**Surface energy and mean nearest-neighbour distance for a set of films that contain sulfur**

I ran PET-OMat-S calculations in UPET for 9 films that contain sulfur. The table gives the resulting surface energy and mean nearest-neighbour distance for each of them.

| crystal | crystal structure | film | surface energy (J/m²) | mean nearest-neighbour distance (Å) |
|---|---|---|---|---|
| FeS2(001) | Pnnm | 6.8 Å | 1.225 | 2.13 |
| Zn5Se2S3(100) | C2 | 8.6 Å | 0.717 | 2.29 |
| Pb6SeS5(010) | C2/m | 18.9 Å | 0.379 | 2.88 |
| ZrHfS4(010) | P2_1/c | 12.5 Å | 0.329 | 2.47 |
| Na2SO4(001) | Fddd | 12.3 Å | 0.314 | 1.74 |
| AlAgHg2S4(100) | I-42m | 8.6 Å | 0.277 | 2.34 |
| CuInS2(11-20) | P3m1 | 3.9 Å | 0.258 | 2.31 |
| ZnBe3Se2S2(11-20) | R3m | 3.6 Å | 0.225 | 2.10 |
| Cd2SeS(100) | P4/nmm | 8.0 Å | 0.160 | 2.60 |

The highest surface energy in the table belongs to FeS2(001) (1.225 J/m²), the lowest to Cd2SeS(100) (0.160 J/m²). Mean nearest-neighbour distance does not follow surface energy here in any way I can make out.